Band gaps of crystals that contain indium

We calculated the band gaps of 10 crystals that contain indium. The method was PBE+D3. The program was GPAW. The results are collected in the table below. All structures had been relaxed in advance. That relaxation used PBE, a different method. The average atomic mass is given for reference. It follows from the formula of each crystal.

```
crystal       structure  mean atomic mass (u)  band gap (eV)
AlGa4InN6            Cm                  42.1           1.60
Al2Ga2InAsP4         Cm                  50.7           1.50
GaInAsP              Pc                  72.6           0.26
GaIn3S6              R3                  60.7           0.19
GaInAsP              C2                  72.6           0.16
In2SbAs3          P-6m2                  96.0           0.00
In8SbAsP6            Cm                  81.3           0.00
In3AsP2            P3m1                  80.2           0.00
GaInBAs3           P3m1                  70.0           0.00
In2SbP           Pmn2_1                  95.6           0.00
```

Some crystals contain gallium. There are 6 of them. On average, their band gap is 0.62 eV. For the others, the average is 0.00 eV. A pattern appears when we sort by band gap. As the band gap becomes larger, the mean atomic mass mostly becomes lower. Some crystals may break the pattern. Be careful with this trend. For GaInAsP (Pc), the band gap is 0.26 eV and the mean atomic mass is 72.6 u. For GaInBAs3, the band gap is 0.00 eV and the mean atomic mass is 70.0 u. Here the larger band gap comes with a mean atomic mass that is higher.